# Density of states near the Fermi level, degree of spin polarisation near the Fermi level and maximum atomic spin moment across crystals of space group Cmmm

I ran 13 crystals of space group Cmmm through GPAW at the PBEsol level. The table gives their density of states near the Fermi level, degree of spin polarisation near the Fermi level and maximum atomic spin moment. I didn't relax the structures with the method used here. They had been relaxed with PBE beforehand. The mean atomic mass only depends on the formula. It isn't one of the calculated values.

```
crystal	DOS within 0.2 eV of the Fermi level (states/eV per atom)	degree of spin polarisation (%)	mean atomic mass (u)	max. spin moment of an atom (μB)
VCrO4	0.4	96.47	28	2.20
TaVO4	0.5	93.89	49	1.69
CoAg	1.2	74.87	83	1.84
Fe4Co3Pt	1.0	69.15	74	2.80
TaVSe4	0.7	68.75	91	1.55
CoNiCu2	1.3	66.66	61	1.64
MnCrS4	0.7	45.84	39	2.59
TiRuO4	0.6	35.72	35	0.84
Mn2Co2N	0.7	29.94	48	2.42
Mn2Ni2N	0.8	25.68	48	2.64
MnFe6Pt	1.0	17.66	73	2.48
Fe3Co	0.8	16.56	57	2.43
Fe5Pt2Os	1.2	1.10	107	2.64
```

VCrO4 has the lowest density of states near the Fermi level here, 0.4 states/eV per atom. At the other end is CoNiCu2, with 1.3 states/eV per atom. Mean atomic mass and density of states near the Fermi level tend to go together. Where the mean atomic mass is higher, the density of states near the Fermi level is usually higher too. Compare TaVSe4 with CoNiCu2. TaVSe4 has a higher mean atomic mass (91 u against 61 u). Its density of states near the Fermi level, though, is lower: 0.7 states/eV per atom against 1.3 states/eV per atom. Likewise for TaVO4 and MnCrS4. For TaVO4 the mean atomic mass is 49 u, for MnCrS4 it is 39 u. So TaVO4 has the higher mean atomic mass. But the density of states near the Fermi level of TaVO4 (0.5 states/eV per atom) is lower than that of MnCrS4 (0.7 states/eV per atom). I split the table. The 3 crystals that contain oxygen average 0.5 states/eV per atom in density of states near the Fermi level. The remaining ones average 0.9 states/eV per atom.